Computed distance to the site's neighbours and change in volume per atom for a set of point defects in crystals that contain zirconium

The table below lists the distance to the site's neighbours and change in volume per atom of 10 point defects in crystals that contain zirconium, as calculated with PBEsol in the unnamed plane-wave code.

```
crystal,crystal structure,defect,mean distance to neighbours (Å),change in volume (%)
ZrTiCu2,Cm,16.7% Ag,2.7095,0.0
ZrHf7CN7,Cm,"Cl-doped, cell of 32 atoms",2.4549,2.8
ZrTi3Si4,Pm,3.12% Al,2.6419,0.4
ZrHfN2,P4/mmm,"6.25% Pb, +1% biaxial strain in the (001) plane",2.4011,0.5
Zr2SN2,P6_3/mmc,25% As,3.1210,1.7
ZrTiSiGe,Pm,25% Al,2.7075,1.4
Sc9ZrIn2,P4/mmm,11.1% Hf,3.1275,-1.0
ZrO2,P4_2/nmc,"Ti-doped, cell of 24 atoms",1.8756,-1.7
ZrHf6C4N3,R3m,8.33% B,2.3202,0.5
Zr6Co4Si5Ge,Cm,8.33% Sc,3.0545,0.0
```

- Looking at the change in volume per atom column, Cl-doped ZrHf7CN7 stands at the top with 2.8 %, whereas Ti-doped ZrO2, at −1.7 %, has the smallest change in volume per atom of the table.
- In this table, change in volume per atom and distance to the site's neighbours show no clear relation to each other.
- For the 4 entries that contain nitrogen, the change in volume per atom averages 1.4 %, compared with −0.1 % for all other entries.